## Calculated Poisson's ratio, formation energy and Young's modulus of crystals that contain oxygen

This table contains the Poisson's ratio, formation energy and Young's modulus of 8 crystals that contain oxygen. All values were obtained from calculations with PBEsol in the unnamed plane-wave code.

\begin{tabular}{lrrrr}
\hline
crystal & structure & Poisson's ratio & formation energy (eV/atom) & Young's modulus (GPa) \\
\hline
ZnSiO3 & R3c & 0.255 & -2.1499 & 366.5 \\
Mg2NbO3 & P-3m1 & 0.229 & -2.4215 & 325.9 \\
Ba2TiSiO6 & Fm-3m & 0.234 & -3.0024 & 307.6 \\
TiO2 & Pbcn & 0.326 & -3.1216 & 233.4 \\
Co3O4 & Fd-3m & 0.344 & -1.0635 & 221.2 \\
MnNiC2O6 & R-3 & 0.304 & -1.3104 & 148.1 \\
YCd2BiBr2O4 & Pm & 0.311 & -1.6900 & 39.1 \\
Cs2CuAgO2 & C2/m & 0.377 & -0.8740 & 16.2 \\
\hline
\end{tabular}

The formation energy ranges from -3.1216 eV/atom for TiO2 to -0.8740 eV/atom for Cs2CuAgO2. A tendency can be observed for the formation energy to be lower in crystals whose Young's modulus is higher, though not without exceptions. Compared with TiO2, ZnSiO3 has the higher Young's modulus (366.5 GPa against 233.4 GPa) and nevertheless the higher formation energy (-2.1499 eV/atom against -3.1216 eV/atom), contrary to the tendency.